Calculated change in volume per atom, substitution energy and distance to the site's neighbours of bismuth-doped crystals that contain selenium

This table holds calculated values for 12 bismuth-doped crystals that contain selenium. It gives their change in volume per atom, substitution energy and distance to the site's neighbours. PBE+D3(BJ) in VASP was used.

\begin{tabular}{lrrrrr}
\hline
crystal & crystal structure & defect & change in volume (\%) & substitution energy (eV) & mean distance to neighbours (Å) \\
\hline
NbSnSe2S2 & P3m1 & Bi-doped, cell of 24 atoms & 2.020 & 1.926 & 2.972 \\
GaSe & R3m & Bi-doped, cell of 28 atoms & 1.439 & 2.036 & 2.679 \\
HfSeS & P-3m1 & Bi-doped, cell of 36 atoms & 1.754 & 4.092 & 2.858 \\
Ga6In6TeSe9S2 & P31m & Bi-doped, cell of 24 atoms & 1.987 & 2.113 & 2.911 \\
PtSnSe3S & P3m1 & Bi-doped, cell of 24 atoms & 2.054 & 1.402 & 2.947 \\
Sb2As2Te3Se3 & R3m & Bi-doped, cell of 30 atoms & 0.969 & 1.469 & 2.976 \\
Mo4Te3Se5 & P3m1 & Bi-doped, cell of 36 atoms & -0.006 & 1.121 & 2.888 \\
Zr2HfSe6 & P-3m1 & Bi-doped, cell of 36 atoms & 1.040 & 4.071 & 2.834 \\
Sb2Te2Se & C2/m & Bi-doped, cell of 30 atoms & -0.600 & 0.990 & 3.116 \\
HfPt2Te5Se & P3m1 & Bi-doped, cell of 36 atoms & 0.410 & 0.118 & 2.781 \\
PtSnSe2S2 & P3m1 & Bi-doped, cell of 36 atoms & 0.435 & 0.821 & 2.737 \\
WSeS & P-6m2 & Bi-doped, cell of 24 atoms & 5.348 & 5.250 & 2.645 \\
\hline
\end{tabular}

The change in volume per atom and the substitution energy tend to rise together. A larger change in volume per atom mostly goes with a higher substitution energy. One exception is Bi-doped PtSnSe3S. It has a larger change in volume per atom than Bi-doped Zr2HfSe6 (2.054 % against 1.040 %), but a lower substitution energy (1.402 eV against 4.071 eV). The largest value of the substitution energy is 5.250 eV, for Bi-doped WSeS. The smallest is 0.118 eV, for Bi-doped HfPt2Te5Se. All defects are neutral. Atoms are exchanged with the pure elements.